For 8 crystals of two elements, densities of states near the Fermi level were computed at the HSE06 level using VASP 6.6.1 and are summarized in the table. Geometries were taken from a preceding r2SCAN relaxation. The mean atomic mass column is obtained from composition alone, not from the calculations.

```
crystal,structure,DOS within 0.2 eV of the Fermi level (states/eV per atom),mean atomic mass (u)
TiN,WC type,0.10,30.94
V3B2,P4/mbm,0.22,34.89
NbN,WC type,0.03,53.46
ScSb,P6_3/mmc,0.05,83.36
ZrSe,WC type,0.07,85.10
NbMo,Cmmm,0.53,94.43
ZrTe,NiAs type,0.29,109.41
HgSe,P6_3/mmc,0.08,139.78
```

Mean atomic mass and density of states near the Fermi level show no systematic correlation here. The density of states near the Fermi level of NbMo, 0.53 states/eV per atom, is the maximum of the set. The minimum, 0.03 states/eV per atom, belongs to NbN.